Calculated mean nearest-neighbour distance, elastic constant C44 and formation energy: crystals of two elements

In UPET, we ran PET-MAD-S 1.6 calculations on 11 crystals of two elements. The table holds the resulting mean nearest-neighbour distance, elastic constant C44 and formation energy.

| crystal | structure | mean nearest-neighbour distance (Å) | C44 (GPa) | formation energy (eV/atom) |
|---|---|---|---|---|
| GaBi | P4/mmm | 3.295 | 11.69 | 0.237 |
| Al3Cu | Cu3Au type | 2.738 | 38.60 | -0.064 |
| ZrHg3 | Cu3Au type | 3.125 | 28.27 | -0.109 |
| Ga3Te4 | Fd-3m | 2.736 | 25.27 | -0.241 |
| SrIn2 | P6/mmm | 3.088 | 25.35 | -0.570 |
| GaN | zinc blende | 1.948 | 159.19 | -0.674 |
| MgPd | CsCl type | 2.732 | 59.67 | -0.736 |
| NbP | WC type | 2.545 | 165.83 | -1.115 |
| VN | rock salt | 2.053 | 71.03 | -1.177 |
| AlN | rock salt | 2.019 | 288.27 | -1.490 |
| LiBr | rock salt | 2.735 | 20.48 | -1.839 |

The highest formation energy in the table belongs to GaBi and the lowest formation energy to LiBr. The mean nearest-neighbour distance and the formation energy tend to move together in this table, although not every pair of crystals follows the pattern. One exception is LiBr, whose mean nearest-neighbour distance of 2.735 Å is larger than the 1.948 Å of GaN, whilst its formation energy, -1.839 eV/atom, is lower than -0.674 eV/atom. Averaged over the 3 crystals that contain gallium, the formation energy comes to -0.226 eV/atom. The other crystals average -0.887 eV/atom. The mean nearest-neighbour distance is practically the same for Al3Cu (2.738 Å) and for LiBr (2.735 Å). Even so, the formation energy of Al3Cu is -0.064 eV/atom and that of LiBr is -1.839 eV/atom.